### Work function, density of states near the Fermi level and mean nearest-neighbour distance in films with (110) faces that contain lanthanum

Listed here are 13 films with (110) faces that contain lanthanum with their work function, density of states near the Fermi level and mean nearest-neighbour distance, as calculated with PBEsol in VASP 6.6.1.

```
crystal          crystal structure                     film  work function (eV)  DOS within 0.2 eV of the Fermi level (states/eV per atom)  mean nearest-neighbour distance (Å)
LaC2(110)                   I4/mmm                    5.5 Å                2.32                                                        0.3                                1.738
LaGaSb2(110)                C222_1                   12.8 Å                4.38                                                        0.4                                2.847
CaLaMg2Ag4(110)                  –  10 Å, Ca at the surface                2.88                                                        0.6                                2.869
LaYMg2Ag4(110)                   –   10 Å, Y at the surface                3.31                                                        0.8                                2.904
LaYAu2(110)                      –   10 Å, Y at the surface                3.32                                                        0.8                                2.969
LaZn2(110)                    Imma                    5.9 Å                3.32                                                        0.8                                2.713
LaMg3(110)                   Fm-3m                    5.3 Å                3.40                                                        0.8                                3.199
LaAu(110)                        –  10 Å, La at the surface                2.87                                                        0.9                                3.053
CaLaCd2(110)               Heusler                    8.1 Å                3.27                                                        1.0                                3.241
LaScAg2(110)                     –  10 Å, La at the surface                2.61                                                        1.2                                2.911
La(110)                        fcc                   10.9 Å                2.89                                                        1.5                                3.527
Ac3La2(110)                      –  10 Å, La at the surface                2.98                                                        1.9                                3.641
LaCeMg2(110)               Heusler                    5.4 Å                3.47                                                        3.0                                3.168
```

Of the crystals listed, Ac3La2(110) has the largest mean nearest-neighbour distance, 3.641 Å, and LaC2(110) the smallest, 1.738 Å. A larger mean nearest-neighbour distance mostly goes with a higher density of states near the Fermi level in this table. The tendency does not hold for LaMg3(110) and LaScAg2(110): with 3.199 Å the mean nearest-neighbour distance of LaMg3(110) is larger than the 2.911 Å of LaScAg2(110), while the density of states near the Fermi level of LaMg3(110), 0.8 states/eV per atom, is lower than that of LaScAg2(110), 1.2 states/eV per atom. Likewise, CaLaMg2Ag4(110) runs against the tendency when set beside LaZn2(110): its mean nearest-neighbour distance is larger (2.869 Å against 2.713 Å), while its density of states near the Fermi level is lower (0.6 states/eV per atom against 0.8 states/eV per atom). The mean nearest-neighbour distance hardly differs between LaMg3(110) (3.199 Å) and LaCeMg2(110) (3.168 Å), yet the density of states near the Fermi level does: 0.8 states/eV per atom against 3.0 states/eV per atom.